# Crystals of space group Amm2: computed Young's modulus and longitudinal speed of sound

The table summarizes the Young's modulus and longitudinal speed of sound computed for 12 crystals of space group Amm2, using the PBE method as implemented in the unnamed plane-wave code.

\begin{tabular}{lrr}
\hline
crystal & Young's modulus (GPa) & longitudinal speed of sound (km/s) \\
\hline
VFeB2 & 460.99 & 9.156 \\
MgZnSi4O10 & 210.18 & 8.566 \\
MgZnGe4O10 & 176.35 & 7.064 \\
VW2N3 & 512.28 & 6.938 \\
MgZr4ZnO10 & 142.07 & 6.829 \\
Sr2ZrTiO6 & 135.60 & 6.193 \\
Al4SbAsP2 & 98.89 & 6.114 \\
MgZnSn4O10 & 144.08 & 6.100 \\
MgZnCd2S2O2 & 50.17 & 4.628 \\
RbK3Ni2O4 & 34.52 & 3.869 \\
Ti2Pb2SO5 & 59.49 & 3.719 \\
KNaAu2S2 & 11.89 & 1.803 \\
\hline
\end{tabular}

The Young's moduli range from 11.89 GPa for KNaAu2S2 to 512.28 GPa for VW2N3. Crystals with a higher Young's modulus tend to show a higher longitudinal speed of sound as well. This tendency is not followed by VW2N3 and MgZnSi4O10. Although the Young's modulus of VW2N3 is higher (512.28 GPa against 210.18 GPa), its longitudinal speed of sound of 6.938 km/s is lower than the 8.566 km/s of MgZnSi4O10. Averaged over the 3 crystals that contain sulfur, the Young's modulus amounts to 40.52 GPa. The average over the rest of the table is 212.77 GPa.